**Crystals of space group F-43m: maximum zone-centre phonon frequency without LO shift, mean nearest-neighbour distance and formation energy**

Below are 10 crystals of space group F-43m with their maximum zone-centre phonon frequency without LO shift, mean nearest-neighbour distance and formation energy. All values come from WC calculations run in SIESTA.

```
crystal	max. phonon at Γ, no LO shift (cm⁻¹)	mean nearest-neighbour distance (Å)	formation energy (eV/atom)
HgSO4	1086.68	1.61	-0.76
TaMnAlCo	341.95	2.55	-0.40
NbMnAlCo	339.25	2.56	-0.34
AlNiCu2	330.28	2.48	-0.30
CoNi2Sn	257.15	2.53	0.02
Ni2PdSn	218.59	2.62	-0.15
Ni2AgSn	204.21	2.66	0.15
Ni2AuSn	195.81	2.67	0.11
CuAgPdSb	154.21	2.79	-0.03
CuAgPdBi	137.72	2.85	0.08
```

Sorting by maximum zone-centre phonon frequency without LO shift roughly reverses the order by formation energy: a higher maximum zone-centre phonon frequency without LO shift mostly goes with a lower formation energy. Ni2AgSn goes against this tendency. Its maximum zone-centre phonon frequency without LO shift is higher than that of CuAgPdSb (204.21 cm⁻¹ against 154.21 cm⁻¹), yet its formation energy is higher (0.15 eV/atom against -0.03 eV/atom). At the two ends of the formation energy range are Ni2AgSn, with 0.15 eV/atom, and HgSO4, with -0.76 eV/atom. The mean formation energy is 0.07 eV/atom for the 3 crystals that contain silver and -0.26 eV/atom for all others.

Some of these crystals exist only on paper, and calculations of this kind cannot tell whether they can be made.